Here you will find 9 point defects in crystals that contain gallium with their substitution energy and change in volume per atom, each value calculated using PET-MAD-S 1.6 as implemented in UPET 0.3.1.

```
crystal    crystal structure                      defect  substitution energy (eV)  change in volume (%)
Al3GaAsP3               Pmm2  Hg-doped, cell of 32 atoms                     1.732                 1.359
Ga2InAs2P               Imm2  Ge-doped, cell of 30 atoms                     1.462                 0.886
Al3Ga2P5                Imm2  Zn-doped, cell of 30 atoms                     0.680                 0.120
NaGa4                 I4/mmm  Cd-doped, cell of 25 atoms                     1.498                 0.083
Be4GaRe                F-43m  Zn-doped, cell of 24 atoms                     0.642                -0.405
Al3Ga4As7                 Cm  Si-doped, cell of 28 atoms                     1.218                -0.409
Al2Ga              CdI2 type  Zn-doped, cell of 27 atoms                    -0.130                -0.451
Ga3AsP2               Cmc2_1  Si-doped, cell of 24 atoms                     0.834                -0.707
GaInTe2                 R-3m  Zn-doped, cell of 28 atoms                    -0.163                -0.740
```

The highest substitution energy in the table belongs to Hg-doped Al3GaAsP3, at 1.732 eV. At the other end, Zn-doped GaInTe2 has the lowest substitution energy, at -0.163 eV. Crystals with a larger change in volume per atom tend to have a higher substitution energy as well, though the trend has exceptions. There are exceptions, Zn-doped Al3Ga2P5 among them. Its change in volume per atom (0.120 %) is larger than that of Si-doped Al3Ga4As7 (-0.409 %), while its substitution energy (0.680 eV) is lower than that of Si-doped Al3Ga4As7 (1.218 eV). For the 4 entries that contain arsenic, the substitution energy averages 1.311 eV. For all other entries the average is 0.505 eV.